Computed maximum gap near the Fermi level and defect formation energy for point defects in crystals that contain tellurium

We ran PBEsol calculations in Quantum ESPRESSO 7.5 for 7 point defects in crystals that contain tellurium. The table shows the resulting maximum gap near the Fermi level and defect formation energy.

| crystal | crystal structure | defect | max. gap near the Fermi level (eV) | defect formation energy (eV) |
|---|---|---|---|---|
| Zn3Te2S | P3m1 | Te vacancy (site 2 of 4), cell of 35 atoms | 0.2 | 2.891 |
| Zn4CdTe4Se | R3m | Te vacancy (site 3 of 4), cell of 29 atoms | 0.5 | 3.109 |
| Zn3TeSeS | P3m1 | Te-on-S antisite, cell of 24 atoms | 0.5 | 0.810 |
| ZnTe | wurtzite | Zn-on-Te antisite, cell of 36 atoms | 0.5 | 4.225 |
| MoTe2 | – | Te vacancy, sheet, cell of 35 atoms | 0.9 | 2.391 |
| MgZnTe2 | P3m1 | Mg vacancy, cell of 35 atoms | 1.2 | 3.382 |
| MgZn2Te3 | P-4m2 | Zn vacancy (site 2 of 2), cell of 23 atoms | 1.3 | 2.412 |

There is no clear trend between defect formation energy and maximum gap near the Fermi level among these crystals. The Zn vacancy in MgZn2Te3 has the largest maximum gap near the Fermi level, at 1.3 eV. The Te vacancy in Zn3Te2S has the smallest maximum gap near the Fermi level, at 0.2 eV.

Defect energies are for neutral defects, with atoms exchanged with the pure elements.